**Calculated bulk modulus, volume per atom and minimum optical phonon frequency of crystals of space group C2/m**

The following table gives bulk modulus, volume per atom and minimum optical phonon frequency for 13 crystals of space group C2/m. The values were obtained with PET-MAD-S 1.6, as implemented in UPET 0.3.1.

\begin{tabular}{lrrr}
\hline
crystal & bulk modulus (GPa) & volume per atom (Å³) & min. optical phonon at Γ (cm⁻¹) \\
\hline
Pb7Se5S2 & 49.73 & 28.75 & 30.38 \\
Na6ZnCd2 & 15.47 & 28.51 & 36.03 \\
Sn7Se5S2 & 50.85 & 26.65 & -60.09 \\
Ca4NbAsS8 & 57.04 & 23.40 & -167.43 \\
Ge7Se5S2 & 40.44 & 21.90 & -105.45 \\
Ge3C & 67.66 & 16.85 & 47.85 \\
TiNbGa6 & 99.44 & 15.51 & 77.17 \\
TiGa6W & 122.07 & 14.94 & 92.81 \\
NbV2Si6 & 166.64 & 13.11 & 173.05 \\
Hf5TiC6 & 221.27 & 12.14 & 108.49 \\
Zr2Ti2NbN5 & 232.14 & 10.87 & 39.50 \\
W6C5 & 362.35 & 10.79 & 84.73 \\
Mg2TaN3 & 188.71 & 10.40 & 37.47 \\
\hline
\end{tabular}

Crystals with a higher minimum optical phonon frequency mostly have a higher bulk modulus as well. Na6ZnCd2 does not follow this tendency: its minimum optical phonon frequency is higher than that of Ca4NbAsS8 (36.03 cm⁻¹ compared with −167.43 cm⁻¹), yet its bulk modulus is lower (15.47 GPa compared with 57.04 GPa). NbV2Si6 shows the highest minimum optical phonon frequency in the table, 173.05 cm⁻¹, while Ca4NbAsS8 shows the lowest, −167.43 cm⁻¹. The series Ge7Se5S2 −105.45 cm⁻¹, Sn7Se5S2 −60.09 cm⁻¹, Pb7Se5S2 30.38 cm⁻¹ differs in one element only, taken down its group, and the minimum optical phonon frequency increases throughout. A mean minimum optical phonon frequency of −75.65 cm⁻¹ is found for the 4 crystals that contain sulfur, against 77.46 cm⁻¹ for the remaining ones. Imaginary phonon frequencies are reported here with a negative sign. Wherever one appears, the structure is unstable in this form.